The table below lists the change in volume per atom and distance to the site's neighbours of 12 point defects in crystals that contain ruthenium, all calculated with PBEsol in the unnamed code.

| crystal | crystal structure | defect | change in volume (%) | mean distance to neighbours (Å) |
|---|---|---|---|---|
| Mg3Sc2Ru | P4/mmm | Cd-doped, cell of 54 atoms | -0.47 | 3.12 |
| ZrRuAs | P-62m | Ta-doped, cell of 27 atoms | -0.76 | 3.01 |
| RuSe2 | Pa-3 | Sb-doped, cell of 24 atoms | 5.62 | 2.74 |
| Al3Cu2Ru | Pmma | Fe-doped, cell of 24 atoms | -0.51 | 2.71 |
| RuSi | P2_13 | 6.25% Ir | 0.30 | 2.70 |
| Ru | hcp | 6.25% V | -0.20 | 2.65 |
| MnRu2Sb | Heusler | Fe-doped, cell of 32 atoms | 0.03 | 2.65 |
| TiRu | CsCl type | Mn-doped, cell of 32 atoms | -0.62 | 2.60 |
| TiAlRu2 | Heusler | V-doped, cell of 32 atoms | -0.51 | 2.57 |
| Al4Co3Ni2Ru3 | P2/m | 16.7% Pd | 1.71 | 2.52 |
| LaRu4P12 | Im-3 | Co-doped, cell of 34 atoms | -1.18 | 2.27 |
| LaCd2Ru2B | P4/mmm | Ir-doped, cell of 24 atoms | 0.05 | 2.13 |

Of all entries, Cd-doped Mg3Sc2Ru shows the largest distance to the site's neighbours and Ir-doped LaCd2Ru2B the smallest. For these crystals, the distance to the site's neighbours and the change in volume per atom appear to vary independently of one another.